Calculated with MACE-MPA-0 in MACE 0.3.16: formation energy, mean nearest-neighbour distance and density of 13 crystals of four elements.

| crystal | formation energy (eV/atom) | mean nearest-neighbour distance (Å) | density (g/cm³) |
|---|---|---|---|
| Mn2CoAgSb2 (R3m) | 0.04 | 2.552 | 7.4 |
| NbAl5AgW2 (Fmm2) | −0.04 | 2.621 | 8.2 |
| Ni4CuAgSn2 (R-3m) | −0.09 | 2.568 | 9.5 |
| YMn6Ge2Sn4 (P6/mmm) | −0.26 | 2.674 | 7.8 |
| Al3InSb2P2 (Pm) | −0.28 | 2.490 | 4.0 |
| Ce2InCoAg (Pmc2_1) | −0.29 | 2.732 | 8.1 |
| In2CuAgS4 (I-4) | −0.46 | 2.411 | 4.7 |
| MgAg2SiS4 (I-4) | −0.66 | 2.298 | 3.7 |
| Zr4SeC2S (P-6m2) | −1.29 | 2.440 | 6.5 |
| YSc2GaN4 (P4mm) | −1.31 | 2.151 | 5.1 |
| YScAl2N4 (Cm) | −1.35 | 2.061 | 4.5 |
| YScAlN3 (I4mm) | −1.39 | 2.094 | 4.7 |
| HfTa3Se3O5 (Pmm2) | −2.05 | 2.175 | 8.9 |

Of all entries, Mn2CoAgSb2 shows the highest formation energy (0.04 eV/atom) and HfTa3Se3O5 the lowest (−2.05 eV/atom). Sorting by formation energy brings out a trend. A higher formation energy generally means a larger mean nearest-neighbour distance. Against the trend, Mn2CoAgSb2 has a higher formation energy than Ce2InCoAg, 0.04 eV/atom against −0.29 eV/atom, and a mean nearest-neighbour distance that is smaller, 2.552 Å against 2.732 Å.